We calculate the maximum gap near the Fermi level and defect formation energy of 12 point defects in crystals that contain oxygen with PBEsol, using Quantum ESPRESSO 7.5, and collect the results in the table below.

| crystal | crystal structure | defect | max. gap near the Fermi level (eV) | defect formation energy (eV) |
|---|---|---|---|---|
| ZrHfO4 | I-4m2 | Hf vacancy, cell of 29 atoms | 3.497 | 18.4 |
| LaYAl2O6 | Imm2 | Al vacancy, cell of 39 atoms | 4.042 | 12.3 |
| MgZn2O3 | Cm | Mg vacancy (site 2 of 2), cell of 35 atoms | 1.516 | 8.3 |
| Mg2ZnO3 | C2/m | O vacancy (next to 6 Mg), −1% biaxial strain in the (11-20) plane, cell of 23 atoms | 1.169 | 6.8 |
| LiNbO2 | P6_3/mmc | O vacancy, cell of 31 atoms | 1.148 | 5.8 |
| SiO2 | P1 | O vacancy (site 4 of 8), cell of 23 atoms | 4.881 | 5.6 |
| Mg5CdO6 | C2/m | O vacancy (next to 2 Cd and 4 Mg), cell of 23 atoms | 2.050 | 4.5 |
| In2SiGeO7 | Cm | O vacancy (site 2 of 5), cell of 32 atoms | 2.193 | 3.5 |
| Li2TaNbO6 | R3 | Nb-on-Li antisite (site 1 of 2), cell of 40 atoms | 2.592 | 2.3 |
| Al3GaO6 | R3 | Li interstitial, cell of 41 atoms | 4.377 | 2.2 |
| LiAg3O2 | Ibam | Ag vacancy (4-fold site), cell of 23 atoms | 1.081 | 1.1 |
| YNbO4 | P2/c | Li interstitial, cell of 25 atoms | 3.598 | 0.5 |

The O vacancy in SiO2 gives the largest maximum gap near the Fermi level, 4.881 eV. At the other end, the Ag vacancy in LiAg3O2 gives 1.081 eV. The maximum gap near the Fermi level does not follow the defect formation energy in any clear way across these crystals. Grouping the 3 crystals that contain magnesium gives a mean maximum gap near the Fermi level of 1.578 eV. Outside this group the mean is 3.045 eV.